A table of maximum atomic spin moment and maximum gap near the Fermi level for silicon-doped crystals that contain oxygen

Here we look at 9 silicon-doped crystals that contain oxygen. For each one, the table gives the maximum atomic spin moment and maximum gap near the Fermi level as calculated with PBEsol using GPAW.

```
crystal    crystal structure                      defect  max. spin moment of an atom (μB)  max. gap near the Fermi level (eV)
SrAs2O6                P-31m  Si-doped, cell of 27 atoms                               0.1                               3.544
MgAl2O4                  R3m  Si-doped, cell of 28 atoms                               0.3                               1.959
MnNiO3                   R-3  Si-doped, cell of 40 atoms                               2.9                               0.550
AlFeBi2O6                 R3  Si-doped, cell of 40 atoms                               3.9                               0.575
La2O3                  P-3m1  Si-doped, cell of 30 atoms                               0.4                               1.022
NaNO3                   R-3c  Si-doped, cell of 30 atoms                               0.1                               3.021
AlBO3                   R-3c  Si-doped, cell of 40 atoms                               0.3                               4.275
BPO4                     I-4  Si-doped, cell of 30 atoms                               0.1                               6.941
MoPO5                   P4/n  Si-doped, cell of 28 atoms                               0.6                               2.122
```

As a general pattern, the maximum atomic spin moment tends to be smaller where the maximum gap near the Fermi level is larger. Some crystals may not follow it. Exceptions do occur, such as Si-doped AlBO3 compared with Si-doped NaNO3. With 4.275 eV against 3.021 eV, Si-doped AlBO3 has the larger maximum gap near the Fermi level, but its maximum atomic spin moment (0.3 μB) is larger than that of Si-doped NaNO3 (0.1 μB).